## Density, band gap, effective hole mass and volume per atom of crystals that contain selenium

This table covers 14 crystals that contain selenium. Their density, band gap, effective hole mass and volume per atom were calculated in SIESTA 5.4.2 at the PBE+D3(BJ) level.

<table>
<tr><th>crystal</th><th>density (g/cm³)</th><th>band gap (eV)</th><th>hole mass (mₑ)</th><th>volume per atom (Å³)</th></tr>
<tr><td>Mg2Zn3SnSe3S3 (P31m)</td><td>4.1</td><td>1.07</td><td>1.196</td><td>23.72</td></tr>
<tr><td>Na2Zn2SeC (P4mm)</td><td>4.4</td><td>0.84</td><td>1.028</td><td>16.66</td></tr>
<tr><td>CsSb2Se4 (P-1)</td><td>5.4</td><td>0.82</td><td>0.608</td><td>30.49</td></tr>
<tr><td>Sn3Se5S (R3)</td><td>5.7</td><td>0.32</td><td>0.573</td><td>25.41</td></tr>
<tr><td>MgSe (wurtzite)</td><td>3.2</td><td>2.75</td><td>0.511</td><td>26.42</td></tr>
<tr><td>Al4Se3S (P3m1)</td><td>3.2</td><td>1.16</td><td>0.457</td><td>24.08</td></tr>
<tr><td>MgZn3Sn2Se3S3 (P31m)</td><td>4.4</td><td>0.47</td><td>0.449</td><td>25.00</td></tr>
<tr><td>Al2GaSe2S (Cm)</td><td>3.6</td><td>1.23</td><td>0.400</td><td>23.79</td></tr>
<tr><td>MgZn3Se2S2 (P3m1)</td><td>4.1</td><td>1.90</td><td>0.362</td><td>22.20</td></tr>
<tr><td>Al3In3Se4S2 (Cm)</td><td>4.3</td><td>1.07</td><td>0.355</td><td>25.69</td></tr>
<tr><td>MgZn3Se4 (Pmm2)</td><td>4.6</td><td>1.66</td><td>0.297</td><td>24.15</td></tr>
<tr><td>Se5S (C2)</td><td>4.8</td><td>0.53</td><td>0.262</td><td>24.48</td></tr>
<tr><td>Zn6Te4SeS (C222)</td><td>5.3</td><td>1.16</td><td>0.216</td><td>26.35</td></tr>
<tr><td>Cd7Se6S (Imm2)</td><td>5.4</td><td>0.73</td><td>0.193</td><td>28.28</td></tr>
</table>

On the whole, entries whose band gap is larger show a lower density. Compare MgZn3Se4 and Mg2Zn3SnSe3S3: MgZn3Se4 has the larger band gap, 1.66 eV against 1.07 eV, yet its density of 4.6 g/cm³ is higher than the 4.1 g/cm³ found for Mg2Zn3SnSe3S3.